### Sulfur vacancies: calculated outward shift of the neighbours, defect formation energy, maximum gap near the Fermi level and maximum shift of a host atom

For 15 sulfur vacancies, the outward shift of the neighbours, defect formation energy, maximum gap near the Fermi level and maximum shift of a host atom were calculated with PBEsol, using VASP. The results are given in the table below.

```
crystal     crystal structure                                               defect  mean outward shift of neighbours (Å)  defect formation energy (eV)  max. gap near the Fermi level (eV)  max. shift of a host atom (Å)
Zn3CdS4                  P3m1            S vacancy (site 1 of 4), cell of 31 atoms                                −0.193                         3.778                               1.399                          0.653
Zn2Cd2SeS3                 Pm            S vacancy (site 3 of 3), cell of 31 atoms                                −0.279                         2.159                               1.690                          0.649
HfSnS4                   Imma  S vacancy (next to 1 Hf and 2 Sn), cell of 23 atoms                                 0.149                         1.245                               0.230                          0.480
PdPt3S4                  Fmmm                          S vacancy, cell of 23 atoms                                −0.088                         3.541                               0.212                          0.152
Zn6CdHgS8                P3m1            S vacancy (site 4 of 8), cell of 47 atoms                                −0.142                         3.738                               0.876                          0.700
MgZn4SeS4                 R3m            S vacancy (site 4 of 4), cell of 29 atoms                                −0.218                         3.784                               1.463                          0.567
ZnS               zinc blende                          S vacancy, cell of 31 atoms                                −0.329                         2.117                               2.257                          0.329
AlPS4                     I-4                          S vacancy, cell of 29 atoms                                −0.311                         1.641                               2.178                          0.617
Cd6SeS5                    Cm            S vacancy (site 2 of 5), cell of 35 atoms                                −0.242                         2.673                               1.485                          0.665
Hf2SN2                   Immm                          S vacancy, cell of 24 atoms                                −0.001                         4.353                               0.942                          0.102
SnS2                        –                   S vacancy, sheet, cell of 35 atoms                                 0.091                         1.134                               0.667                          0.565
ZnCd6S7                    R3            S vacancy (site 1 of 3), cell of 27 atoms                                −0.246                         2.554                               1.773                          0.583
Mg8SeS7                  P3m1            S vacancy (site 1 of 7), cell of 47 atoms                                −0.227                         4.179                               2.006                          0.317
Zn3SeS2                   R3m            S vacancy (site 1 of 2), cell of 23 atoms                                −0.184                         3.748                               1.310                          0.644
Mg2Pb2Se3S                 Cm  S vacancy (next to 3 Mg and 3 Pb), cell of 31 atoms                                 0.041                         2.620                               0.300                          0.372
```

- The outward shift of the neighbours broadly runs against the maximum gap near the Fermi level: where the maximum gap near the Fermi level is larger, the outward shift of the neighbours is mostly smaller.
- One exception concerns the S vacancy in SnS2 and the S vacancy in PdPt3S4. The maximum gap near the Fermi level is larger for the S vacancy in SnS2 (0.667 eV) than for the S vacancy in PdPt3S4 (0.212 eV), while the outward shift of the neighbours of the S vacancy in SnS2, at 0.091 Å, is larger than that of the S vacancy in PdPt3S4, at −0.088 Å.
- The maximum gap near the Fermi level ranges from 0.212 eV for the S vacancy in PdPt3S4 to 2.257 eV for the S vacancy in ZnS.

Only neutral defects are treated here, and the energies assume that atoms are exchanged with the pure elements.